I used UPET 0.3.1 with PET-OMat-S to calculate the Young's modulus, mean nearest-neighbour distance and maximum zone-centre phonon frequency without LO shift of the 10 crystals of space group Cm in this table.

```
crystal       Young's modulus (GPa)  mean nearest-neighbour distance (Å)  max. phonon at Γ, no LO shift (cm⁻¹)
Sc3AlGaN5                     269.9                               2.1316                                   688
Al3Ga3Bi2N4                   121.4                               2.1138                                   688
ScGa5N6                       219.9                               1.9749                                   679
YSc2AlIn2N6                   117.8                               2.0621                                   659
TaW5N6                        389.2                               2.1994                                   563
Al5Ni2Cu2Ir                   176.0                               2.4485                                   382
Al3Ga3Sb4As2                   75.8                               2.5619                                   335
Fe3CoNi3                      169.2                               2.4766                                   284
Nb3W4                         205.8                               2.7641                                   236
Cu4AgPt                       102.1                               2.5723                                   219
```

- Averaged over the 5 crystals that contain nitrogen, the maximum zone-centre phonon frequency without LO shift is 655 cm⁻¹. For the rest it is 291 cm⁻¹.
- As a rule in this table, a higher maximum zone-centre phonon frequency without LO shift goes together with a smaller mean nearest-neighbour distance.
- An exception is Sc3AlGaN5: its maximum zone-centre phonon frequency without LO shift is higher than that of YSc2AlIn2N6 (688 cm⁻¹ against 659 cm⁻¹), yet its mean nearest-neighbour distance is larger (2.1316 Å against 2.0621 Å).

I keep in mind that calculations like these say nothing about whether each crystal can be made, and some exist only on paper.